Calculated formation energy, lattice parameter a and density for 8 crystals of space group P2_13 that contain platinum (PET-MAD-S 1.6, UPET 0.3.1). The mean atomic mass needs no calculation beyond the formula.

\begin{tabular}{lrrrr}
\hline
crystal & formation energy (eV/atom) & a (Å) & mean atomic mass (u) & density (g/cm³) \\
\hline
GaPt & -0.674 & 4.9248 & 132.4 & 14.73 \\
BaPtSn & -0.962 & 7.1544 & 150.4 & 8.18 \\
BaPtPb & -0.763 & 7.3018 & 179.9 & 9.21 \\
LiPt & -0.413 & 4.7411 & 101.0 & 12.59 \\
PtGe & -0.263 & 5.0907 & 133.9 & 13.48 \\
MgPt & -0.755 & 5.0416 & 109.7 & 11.37 \\
BaPtGe & -1.033 & 6.8084 & 135.0 & 8.52 \\
BaPtSi & -1.094 & 6.6865 & 120.2 & 8.01 \\
\hline
\end{tabular}

There is a general tendency here for a higher mean atomic mass to go with a larger lattice parameter a. GaPt goes against this: its mean atomic mass is higher than that of MgPt (132.4 u against 109.7 u), yet its lattice parameter a of 4.9248 Å is smaller than the 5.0416 Å of MgPt. BaPtPb has the largest lattice parameter a, at 7.3018 Å. LiPt has the smallest, at 4.7411 Å.